Density of states near the Fermi level and surface energy of films with (100) faces that contain nitrogen

The following table gives the density of states near the Fermi level and surface energy of 11 films with (100) faces that contain nitrogen. The values are results of PBE calculations carried out in Quantum ESPRESSO.

```
crystal          crystal structure    film  DOS within 0.2 eV of the Fermi level (states/eV per atom)  surface energy (J/m²)
AlCu2IN2(100)                I-4m2   3.8 Å                                                       0.81                  0.290
RuMoN2(100)                   Pnnm   9.9 Å                                                       0.66                  0.956
Ti3NbN4(100)                I4/mmm   6.4 Å                                                       0.44                  1.235
Hf3TiNb2N6(100)               C2/m  20.0 Å                                                       0.36                  1.284
ScBN2(100)                    C2/m  10.1 Å                                                       0.15                  1.534
TiMoN(100)                   I-4m2   4.2 Å                                                       0.70                  1.730
TiMo3CN(100)                  Imm2   4.3 Å                                                       0.71                  2.046
ZrTiN2(100)                   Pmmn   4.6 Å                                                       0.53                  2.346
ZrHf5N6(100)                  C2/m  14.5 Å                                                       0.38                  2.683
TaVN2(100)                    Imm2   8.6 Å                                                       0.66                  3.064
Hf2CN(100)                    C2/m   9.7 Å                                                       0.39                  3.275
```

As far as this table goes, the surface energy does not follow the density of states near the Fermi level in any clear way. Of the crystals in the table, AlCu2IN2(100) has the highest density of states near the Fermi level, at 0.81 states/eV per atom, and ScBN2(100) the lowest, at 0.15 states/eV per atom.